Calculated formation energy, mean nearest-neighbour distance and density across crystals of space group C222 that contain germanium

We calculated the formation energy, mean nearest-neighbour distance and density of 13 crystals of space group C222 that contain germanium. The method was PBEsol, and the program was GPAW. The results fill the table below. No calculation went into the mean atomic mass. The formula determines it.

```
crystal      formation energy (eV/atom)  mean nearest-neighbour distance (Å)  density (g/cm³)  mean atomic mass (u)
InPd2Ge                         -0.2556                                 2.60             9.81                   100
Hf3Si2Ge4                       -0.5474                                 2.70             9.68                    98
Ge2BiSb3Se8                     -0.1849                                 2.78             6.22                    97
HfTa2Si4Ge2                     -0.5234                                 2.59             9.63                    89
GaGe2Sb3Se8                     -0.1898                                 2.71             5.93                    87
ZrHf3Si4Ge4                     -0.5901                                 2.67             8.57                    86
Cs2Zn3GeAs4                     -0.3196                                 2.75             5.49                    83
Hf3VSi4Ge4                      -0.4947                                 2.61             8.67                    82
Rb2Zn3GeAs4                     -0.2962                                 2.73             5.10                    74
Zr3HfSi4Ge4                     -0.6325                                 2.68             7.05                    71
Na2Zn3GeAs4                     -0.1862                                 2.67             4.78                    61
Hf2GeO6                         -2.6385                                 1.84             4.39                    58
Ti2GeO6                         -2.5203                                 1.78             2.57                    29
```

At the top for density stands InPd2Ge, with 9.81 g/cm³. At the bottom stands Ti2GeO6, with 2.57 g/cm³. In most cases, the crystal with the higher density also has the higher mean atomic mass.

The tendency does not hold for Hf3VSi4Ge4 and Ge2BiSb3Se8. With 8.67 g/cm³ against 6.22 g/cm³, Hf3VSi4Ge4 has the higher density, but with 82 u against 97 u, its mean atomic mass is lower. More room per atom explains the result. At 25.7 Å³, the atoms of Ge2BiSb3Se8 have more space than those of Hf3VSi4Ge4, at 15.8 Å³. This outweighs their greater mass and makes Ge2BiSb3Se8 the less dense crystal. The same happens with Zr3HfSi4Ge4 and Cs2Zn3GeAs4. Of the two, Zr3HfSi4Ge4 has the higher density (7.05 g/cm³ against 5.49 g/cm³). Its mean atomic mass, though, is lower: 71 u against 83 u. In Cs2Zn3GeAs4, the atoms are heavier than in Zr3HfSi4Ge4. On that basis alone, Cs2Zn3GeAs4 would be the denser material. But its atoms spread out over 25.2 Å³ each, against 16.8 Å³ in Zr3HfSi4Ge4. So Cs2Zn3GeAs4 is less dense.